Calculated mean nearest-neighbour distance and formation energy of crystals that contain antimony

For 11 crystals that contain antimony we compute the mean nearest-neighbour distance and formation energy with PBEsol in GPAW. The table gives the values.

```
crystal      structure  mean nearest-neighbour distance (Å)  formation energy (eV/atom)
In3SbPN           P3m1                                 2.39                        0.14
Al3InSbAs3          Cm                                 2.50                       -0.29
GaIn3Sb2As2       Fmm2                                 2.60                       -0.14
V6Bi3Sb            R3m                                 2.68                        0.04
InAu2Sb3          P3m1                                 2.70                        0.05
Pd3Pt3Sb2        I-4m2                                 2.77                       -0.33
Ge2Sb2Te5          P-1                                 2.87                       -0.06
CuSiSb2         P4/mmm                                 2.92                        0.38
Bi3SbTe3Se3         Cm                                 2.93                       -0.25
BiSb          wurtzite                                 2.95                        0.17
InAu2Sb         P4/mmm                                 3.01                        0.00
```

InAu2Sb has the largest mean nearest-neighbour distance in the table (3.01 Å), and In3SbPN has the smallest mean nearest-neighbour distance (2.39 Å). In this table the mean nearest-neighbour distance and the formation energy show no clear relation. CuSiSb2 and Bi3SbTe3Se3 have nearly the same mean nearest-neighbour distance (2.92 Å and 2.93 Å), but clearly different values of the formation energy (0.38 eV/atom and -0.25 eV/atom).